None of the values in this table are measured. The mean nearest-neighbour distance and maximum zone-centre phonon frequency without LO shift of these 14 crystals that contain nickel come from PET-OMat-S calculations carried out in UPET. Unlike the other columns, the mean atomic mass needs no calculation, since the formula alone fixes it.

```
crystal               mean nearest-neighbour distance (Å)  mean atomic mass (u)  max. phonon at Γ, no LO shift (cm⁻¹)
InNiO3 (P4mm)                                        1.96                 44.30                                   672
Fe2NiPtB2 (Fmm2)                                     2.19                 64.51                                   501
CrFeNi2P2 (P-62m)                                    2.25                 47.86                                   430
TaNiSiGe (Pm)                                        2.44                 85.09                                   370
VNiSiGe (Pmn2_1)                                     2.44                 52.59                                   335
Fe5Co2Ni2Pt (P4/mmm)                                 2.48                 70.96                                   255
CoNiRu2 (P2/m)                                       2.52                 79.94                                   269
Fe5Ni4Pt (P4/mmm)                                    2.52                 70.91                                   273
GaNi2Ru (Heusler)                                    2.53                 72.04                                   199
Ni2PdPt (P4mm)                                       2.53                104.72                                   255
Fe2Ni2Ir5Si (P4/mmm)                                 2.56                121.83                                   388
ZrNbNi2 (Pm)                                         2.60                 75.38                                   238
CoNiPd2 (Pmmm)                                       2.64                 82.62                                   227
NiCu2Ag3Sn2 (R3m)                                    2.68                 93.35                                   178
```

If we sort the table by maximum zone-centre phonon frequency without LO shift, InNiO3 comes out on top with 672 cm⁻¹ and NiCu2Ag3Sn2 at the bottom with 178 cm⁻¹. Here maximum zone-centre phonon frequency without LO shift and mean nearest-neighbour distance tend to go in opposite directions: where the maximum zone-centre phonon frequency without LO shift is higher, the mean nearest-neighbour distance is mostly smaller. The tendency does not hold everywhere. Take Fe2Ni2Ir5Si and Fe5Co2Ni2Pt: Fe2Ni2Ir5Si has the higher maximum zone-centre phonon frequency without LO shift, 388 cm⁻¹ against 255 cm⁻¹, but its mean nearest-neighbour distance of 2.56 Å is larger than the 2.48 Å of Fe5Co2Ni2Pt.